Table of maximum atomic spin moment, formation energy and degree of spin polarisation near the Fermi level: crystals of three elements

PBEsol calculations in Quantum ESPRESSO gave the maximum atomic spin moment, formation energy and degree of spin polarisation near the Fermi level listed here for 8 crystals of three elements. Mean atomic mass comes from the formula, not from the calculations.

```
crystal           max. spin moment of an atom (μB)  formation energy (eV/atom)  degree of spin polarisation (%)  mean atomic mass (u)
FeHO2 (Cmcm)                                 3.173                     −1.1523                             22.1                 22.21
Mn2AsP (Pmn2_1)                              1.526                     −0.5095                             49.2                 53.94
Co5Si3Ge2 (C2/m)                             0.551                     −0.3213                              1.3                 52.42
ZrCrSb2 (P-3m1)                              2.790                     −0.2992                             25.4                 96.69
V2TeSe (P-6m2)                               1.709                     −0.2843                             40.1                 77.11
Mn2IrGe (F-43m)                              2.929                     −0.1731                             97.9                 93.68
FeHSe2 (Cmcm)                                0.580                     −0.0969                             23.9                 53.70
FeCo2Pt (P4/mmm)                             2.792                     −0.0899                             53.0                 92.20
```

Mn2IrGe has the highest degree of spin polarisation near the Fermi level in the table, 97.9 %, and Co5Si3Ge2 the lowest, 1.3 %. Where the degree of spin polarisation near the Fermi level is higher, the mean atomic mass tends to be higher too. Compare Mn2AsP and ZrCrSb2: the degree of spin polarisation near the Fermi level is 49.2 % against 25.4 %, so higher for Mn2AsP, but the mean atomic mass of Mn2AsP, 53.94 u, is lower than the 96.69 u of ZrCrSb2.